This table gives the volume per atom, band gap, density and effective hole mass for 9 crystals that contain magnesium. The values come from calculations with PBEsol, done in VASP.

```
crystal      structure  volume per atom (Å³)  band gap (eV)  density (g/cm³)  hole mass (mₑ)
Cs3Mg3BrCl8         Cm                  27.3           4.63            3.392            1.47
Mg4Cd3O7          Imm2                  13.6           1.18            4.769            1.44
LaMg2TaN4        I-4m2                  12.7           0.33            6.958            0.57
Mg8TeSeS6           Cm                  24.1           1.76            2.554            0.55
MgCd2HgTe4          Cm                  34.1           0.64            5.843            0.16
MgZn7O8           P3m1                  11.9           0.86            5.338            0.56
MgCdSn2O4           Pm                  16.0           0.78            5.687            1.67
MgZn2O3         P6_3mc                  11.9           1.29            4.739            0.65
Mg3ZnHg2Se6         P1                  26.4           0.93            5.321            0.27
```

Of all crystals in the table, Cs3Mg3BrCl8 has the largest band gap, at 4.63 eV. The smallest band gap belongs to LaMg2TaN4, at 0.33 eV. In most cases, a higher density goes with a smaller band gap. Compare Cs3Mg3BrCl8 with Mg8TeSeS6. The density is higher for Cs3Mg3BrCl8 (3.392 g/cm³) than for Mg8TeSeS6 (2.554 g/cm³). Still, the band gap of Cs3Mg3BrCl8 is larger, at 4.63 eV against 1.76 eV.